For 7 sheets that contain hafnium, the table gives the mean nearest-neighbour distance, effective electron mass and minimum direct gap calculated with PBE+D3(BJ) in VASP 6.6.1.

```
crystal              form  mean nearest-neighbour distance (Å)  electron mass (mₑ)  minimum direct gap (eV)
HfSnSe4          2 layers                                 2.69               0.460                     0.90
ZrHf3S8          2 layers                                 2.54               0.423                     1.06
HfS3             2 layers                                 2.33               0.427                     1.13
HfS2             3 layers                                 2.54               0.435                     1.92
Hf2Sn2Se5S3  single layer                                 2.61               0.588                     1.25
Zr2HfSnS8    single layer                                 2.54               0.363                     1.23
HfSe2            4 layers                                 2.69               0.330                     1.38
```

Minimum direct gap ranges from 0.90 eV for HfSnSe4 to 1.92 eV for HfS2. Effective electron mass shows no clear dependence on minimum direct gap here. Hf2Sn2Se5S3 and Zr2HfSnS8 have nearly the same minimum direct gap (1.25 eV and 1.23 eV) but clearly different effective electron mass, 0.588 mₑ against 0.363 mₑ.